The band gaps given here for 8 crystals with the rock-salt structure are calculated values (PBE, the unnamed code). The mean atomic mass in the table is determined by the composition alone and is not an output of the calculations. Measured band gaps are generally larger than those calculated with PBE.

| crystal | mean atomic mass (u) | band gap (eV) |
|---|---|---|
| AgAs | 91 | 0.00 |
| ScW | 114 | 0.00 |
| CrBr | 66 | 0.00 |
| InAs | 95 | 0.00 |
| RbCl | 60 | 4.84 |
| CsCl | 84 | 4.85 |
| KCl | 37 | 5.05 |
| NaF | 21 | 6.09 |

- In general, the mean atomic mass is lower where the band gap is larger.
- Compared with CrBr, CsCl has a larger band gap (4.85 eV against 0.00 eV) and nevertheless a higher mean atomic mass (84 u against 66 u).
- Grouping the table by whether the crystals contain chlorine gives a mean band gap of 4.91 eV for those 3 crystals and 1.22 eV for the others.
- In the series KCl 5.05 eV, RbCl 4.84 eV, CsCl 4.85 eV, one element is replaced by the next member down its group, and the band gap does not change monotonically.